# Maximum atomic spin moment and band gap of crystals that contain aluminium

This table holds calculated maximum atomic spin moment and band gap of 10 crystals that contain aluminium. Method: HSEsol, program: VASP 6.6.1. Atomic positions and cells were first relaxed with PBEsol.

```
crystal     structure  max. spin moment of an atom (μB)  band gap (eV)
AlFeBi2O6          R3                               4.2           3.16
Sc2AlFeO6         R-3                               4.2           3.79
AlMo4S8         F-43m                               0.2           0.00
Ti2AlFeO6         R-3                               3.4           0.95
NbCr2AlSe6         R3                               3.0           0.00
AlFeBi2O6         R-3                               4.2           2.88
TaCr2AlSe6         R3                               2.9           0.00
TiAlSb2O6        Pmm2                               0.8           0.00
TiAl2BiO6          R3                               0.9           0.00
MnAl2O4        spinel                               4.5           4.51
```

Where the band gap is larger, the maximum atomic spin moment is usually larger too. 4 crystals here contain iron. Their maximum atomic spin moment averages 4.0 μB, against 2.0 μB for the others.